**Calculated density of states near the Fermi level, energy above the bulk and work function for sheets that contain sulfur**

Below are the density of states near the Fermi level, energy above the bulk and work function of 17 sheets that contain sulfur. All values were calculated with PBE+D3(BJ) using VASP.

| crystal | form | DOS within 0.2 eV of the Fermi level (states/eV per atom) | energy above the bulk (J/m²) | work function (eV) |
|---|---|---|---|---|
| NbW3S8 | 2 layers | 0.32 | 0.626 | 5.7 |
| Nb3Se2S4 | single layer | 0.87 | 0.550 | 5.8 |
| TiS2 | 4 layers | 0.16 | 0.569 | 5.8 |
| TaPtSeS3 | 2 layers | 0.60 | 0.526 | 4.9 |
| ReW2S6 | 2 layers | 0.48 | 0.624 | 4.0 |
| TaSnS4 | single layer | 0.42 | 0.403 | 5.5 |
| ZrTaS4 | 2 layers | 0.35 | 0.524 | 5.2 |
| NbCrS4 | single layer | 0.40 | 0.554 | 5.9 |
| Ta2SiS2 | 2 layers | 0.35 | 0.594 | 5.0 |
| TaSnSeS3 | single layer | 0.39 | 0.394 | 5.4 |
| VCrS4 | single layer | 0.56 | 0.556 | 5.5 |
| VWS4 | 2 layers | 0.50 | 0.620 | 5.8 |
| ReMoS4 | 4 layers | 0.47 | 0.595 | 4.4 |
| Hf3TaSe5S3 | single layer | 0.29 | 0.454 | 5.1 |
| Nb2SnS6 | single layer | 0.24 | 0.519 | 5.5 |
| NbWMo2S8 | single layer | 0.32 | 0.591 | 5.8 |
| Ta2WS6 | single layer | 0.54 | 0.566 | 5.9 |

The 5 crystals that contain niobium have a mean work function of 5.7 eV, the others one of 5.2 eV. Energy above the bulk shows no clear dependence on work function here.